### A table of crystals of space group P-3m1 that contain nitrogen with their formation energy, lattice parameter a and density

Below are 9 crystals of space group P-3m1 that contain nitrogen. Their formation energy, lattice parameter a and density come from PET-OMAD-S calculations carried out in UPET. The mean atomic mass was obtained from the chemical formula rather than from the calculations.

```
crystal,mean atomic mass (u),formation energy (eV/atom),a (Å),density (g/cm³)
Hf2CN,96,-1.353,3.170,13.409
HfNb2N3,68,-1.429,3.120,10.456
Nb2MoN3,54,-0.857,3.080,8.695
ZrNb2N3,53,-1.439,3.131,8.114
Zr2NbN3,53,-1.707,3.183,7.748
Ga5InN6,46,-0.090,3.036,7.620
AlGa2N3,35,-0.568,2.945,6.381
YAl5N6,26,-1.315,2.970,4.604
Ti4Al2CN,34,-1.031,3.003,4.256
```

Among these crystals, AlGa2N3 has the smallest lattice parameter a, 2.945 Å, while that of Zr2NbN3 is largest, 3.183 Å. The lattice parameter a and the mean atomic mass tend to rise together: a larger lattice parameter a usually means a higher mean atomic mass.

The tendency does not hold for Zr2NbN3 and HfNb2N3. Although Zr2NbN3 has the larger lattice parameter a, 3.183 Å compared with 3.120 Å, its mean atomic mass of 53 u is lower than the 68 u of HfNb2N3. Averaged over the 3 crystals that contain aluminium, the lattice parameter a is 2.973 Å. For the remaining crystals the mean is 3.120 Å.